Point defects in crystals that contain silicon and their substitution energy and distance to the site's neighbours

This table gives calculated substitution energy and distance to the site's neighbours for 13 point defects in crystals that contain silicon. All values come from r2SCAN calculations that we run in the unnamed code.

```
crystal,crystal structure,defect,substitution energy (eV),mean distance to neighbours (Å)
Ni2Pt2SiGe3,Pm,"Pb-doped, cell of 32 atoms",4.524,2.83
CoNi4Si10,Immm,"Ag-doped, cell of 30 atoms",3.941,2.51
Ti2Pt2SiGe,P-4m2,"Cu-doped, cell of 24 atoms",2.848,2.50
In2Si2O7,C2/m,"Ge-doped, cell of 33 atoms",2.783,2.12
ZnCu2SiS4,Pmn2_1,"Sb-doped, cell of 32 atoms",2.660,2.52
TiSi,Pnma,"Sn-doped, cell of 32 atoms",1.984,2.70
Pt2Si,I4/mmm,"Zn-doped, cell of 24 atoms",1.569,2.70
Hf5Si3,P6_3/mcm,"Sn-doped, cell of 48 atoms",1.272,2.96
Ta2Si,I4/mcm,"Ni-doped, cell of 24 atoms",0.376,2.58
LaRhSi3,I4mm,"Ga-doped, cell of 25 atoms",0.020,2.66
SrSi2,P4_132,"As-doped, cell of 24 atoms",-0.210,2.52
CuAgHgSiSe4,I-4,"In-doped, cell of 32 atoms",-0.292,2.75
Si5C,C2/m,"P-doped, cell of 36 atoms",-1.219,1.94
```

Pb-doped Ni2Pt2SiGe3 has the highest substitution energy in the table (4.524 eV), and P-doped Si5C has the lowest substitution energy (−1.219 eV). Sorting the crystals by substitution energy does not bring the distance to the site's neighbours into any clear order. All defects here are neutral. Their energies refer to atoms exchanged with the pure elements.